The table lists the maximum shift of a host atom and maximum gap near the Fermi level of 10 point defects in crystals that contain selenium. We calculate all values with PBE+D3(BJ) in VASP.

```
crystal     crystal structure                                                                       defect  max. shift of a host atom (Å)  max. gap near the Fermi level (eV)
BiSbSe3                   R3m                                  Se vacancy (next to 3 Sb), cell of 34 atoms                            0.1                               0.367
GaIn5Se5S                P3m1                                            Se interstitial, cell of 37 atoms                            1.0                               0.344
W3MoSe8                 P-6m2                                   Se vacancy (site 1 of 4), cell of 35 atoms                            0.1                               0.667
Sn3SeS5                  P3m1                             Se-on-S antisite (site 1 of 5), cell of 36 atoms                            0.0                               0.765
W3MoTe2Se6               P3m1                            Te-on-Se antisite (site 3 of 6), cell of 36 atoms                            0.1                               0.363
WSe2                 P6_3/mmc          W vacancy, −3% biaxial strain in the (0001) plane, cell of 23 atoms                            0.1                               0.238
GaIn3Se4                 P3m1                                   In vacancy (site 1 of 3), cell of 31 atoms                            1.4                               0.229
SnSeS                    P3m1       Se vacancy, +0.8% biaxial strain in the (0001) plane, cell of 26 atoms                            0.2                               0.354
GaInSe2                   R3m  In interstitial, −1.6% biaxial strain in the (0001) plane, cell of 29 atoms                            0.3                               0.260
W2Mo2Se7S                P3m1                             W-on-Mo antisite (site 2 of 2), cell of 36 atoms                            0.0                               0.694
```

The largest maximum gap near the Fermi level belongs to the Se-on-S antisite in Sn3SeS5 (0.765 eV) and the smallest maximum gap near the Fermi level to the In vacancy in GaIn3Se4 (0.229 eV). The maximum shift of a host atom and the maximum gap near the Fermi level run in opposite directions: where the maximum shift of a host atom is larger, the maximum gap near the Fermi level is usually smaller. Compared with the W vacancy in WSe2, the Se vacancy in SnSeS has a larger maximum shift of a host atom (0.2 Å against 0.1 Å), yet a larger maximum gap near the Fermi level (0.354 eV against 0.238 eV), contrary to the trend. The 3 crystals that contain indium have a mean maximum gap near the Fermi level of 0.278 eV, and the remaining ones a mean maximum gap near the Fermi level of 0.493 eV.